**Bulk modulus and formation energy for a set of crystals that contain scandium**

The table lists 6 crystals that contain scandium with their bulk modulus and formation energy. All values were calculated with PBEsol in VASP.

```
crystal           bulk modulus (GPa)  formation energy (eV/atom)
Sc2Fe (I4/mcm)                 93.56                      −0.095
Sc3TlB (Pm-3m)                 81.88                      −0.384
Sc4Al3Ru (Im-3m)              100.40                      −0.498
ScNbAs2 (P-6m2)               124.32                      −0.958
YScN2 (P-4m2)                 132.25                      −1.627
ScAlO3 (R3m)                  205.72                      −3.354
```

The formation energy and the bulk modulus tend to move in opposite ways. A higher formation energy usually comes with a lower bulk modulus. Compare Sc2Fe and Sc3TlB: formation energy −0.095 eV/atom and −0.384 eV/atom, bulk modulus 93.56 GPa and 81.88 GPa. Here the crystal with the higher formation energy has the higher bulk modulus, against the trend. Of all crystals here, Sc2Fe has the highest formation energy. Its value is −0.095 eV/atom. The lowest formation energy belongs to ScAlO3, with −3.354 eV/atom.